## Refractive index and density of crystals that contain molybdenum

For 6 crystals that contain molybdenum, refractive index and density were calculated with PBE+D3(BJ) using the unnamed code. The results are listed below.

```
crystal	long-wavelength refractive index	density (g/cm³)
MoTeSe (R3m)	4.100	7.7
MoSe2 (P6_3/mmc)	3.785	7.1
WMo3Se8 (P-6m2)	3.744	7.7
WMoSe2S2 (Cm)	3.649	7.5
MoS2 (P6_3/mmc)	3.571	5.1
WMoS4 (P-3m1)	3.493	6.5
```

Of the crystals, 3 contain sulfur. Their density averages 6.4 g/cm³, against 7.5 g/cm³ for the remainder. Crystals with a higher refractive index mostly have a higher density as well. MoSe2 and WMo3Se8 run against this tendency. MoSe2 has the higher refractive index, 3.785 against 3.744, yet its density is lower: 7.1 g/cm³ against 7.7 g/cm³.